Computed minimum direct gap, effective hole mass and effective electron mass for a set of crystals of four elements

We compute the minimum direct gap, effective hole mass and effective electron mass of 8 crystals of four elements with PBE, using CP2K 2026.2, and collect the results in the table below. All calculations use structures that we first relax with PBEsol.

```
crystal       structure  minimum direct gap (eV)  hole mass (mₑ)  electron mass (mₑ)
NaLaZr2O6         I-42m                     3.80           1.221                1.14
YScAl2O6          I-42m                     3.04           1.064                1.05
Ta2NbVO10          Pmm2                     1.58           2.301                0.81
NaY2CuS4           Cmcm                     0.96           0.667                0.79
Ba2ScTaO6          Pmm2                     1.41           1.675                0.49
Sc3Zn2AlO8         R-3m                     3.34           0.946                0.39
ZrSiGe2O6          Pmm2                     2.34           0.593                0.38
Cs2Pb2Br3Cl3       Pmmm                     1.45           0.144                0.19
```

With 1.14 mₑ, NaLaZr2O6 reaches the largest effective electron mass of the set. Cs2Pb2Br3Cl3 marks the other end with 0.19 mₑ. A larger effective hole mass mostly goes with a larger effective electron mass in this set. One exception is Ta2NbVO10: its effective hole mass is larger than that of NaLaZr2O6 (2.301 mₑ against 1.221 mₑ), yet its effective electron mass is smaller (0.81 mₑ against 1.14 mₑ). Ba2ScTaO6 and YScAl2O6 form another exception. Ba2ScTaO6 has the larger effective hole mass (1.675 mₑ versus 1.064 mₑ), yet its effective electron mass is smaller (0.49 mₑ versus 1.05 mₑ).